Results for crystals that contain aluminium: volume per atom and density

Using UPET at the PET-OMat-S+D3(BJ) level, we calculated the volume per atom and density of 18 crystals that contain aluminium. The values are listed below. Unlike the other columns, the mean atomic mass was not calculated. It is fixed by the formula of each crystal.

```
crystal,structure,volume per atom (Å³),density (g/cm³),mean atomic mass (u)
Li2AlCoO4,C2/m,7.908,4.30,20
AlGa2N3,P-3m1,9.071,6.36,35
Al3BN4,Pm,9.243,3.32,18
Sc2AlInN4,R-3m,10.845,5.51,36
Sc2AlInN4,Pmm2,10.928,5.47,36
Sc6AlInN8,Pm,11.062,4.91,33
Al3Ga2InN6,P3m1,11.602,5.00,35
ScAlGa2In2N6,P1,13.030,5.58,44
Al2In3N5,Cm,13.368,5.82,47
AlGaCu2S4,I-4,18.221,4.01,44
MgAl2S4,Pnma,18.759,2.61,30
Al2GaInAsP3,Pm,22.075,3.82,51
AlInSe3,R-3c,22.578,5.57,76
Al6SbAs3P2,Cm,22.816,3.46,48
AlInAg2Cl8,P-1,23.862,3.72,53
AlIn3Se4,P1,25.561,5.58,86
AlAsSe2S2,P-4,25.988,3.45,54
AlGa2InTe4,P3m1,31.218,5.26,99
```

AlGa2InTe4 has the largest volume per atom in the table, at 31.218 Å³, whereas the smallest volume per atom belongs to Li2AlCoO4, at 7.908 Å³. On the whole, the volume per atom is larger where the mean atomic mass is higher. The trend does not hold everywhere. Compare Sc2AlInN4 (R-3m) and MgAl2S4, with a mean atomic mass of 36 u and 30 u respectively. Although Sc2AlInN4 (R-3m) has the higher mean atomic mass, its volume per atom of 10.845 Å³ is smaller than the 18.759 Å³ found for MgAl2S4. For the 8 crystals that contain nitrogen, the mean volume per atom comes to 11.144 Å³. For all other crystals it is 21.899 Å³.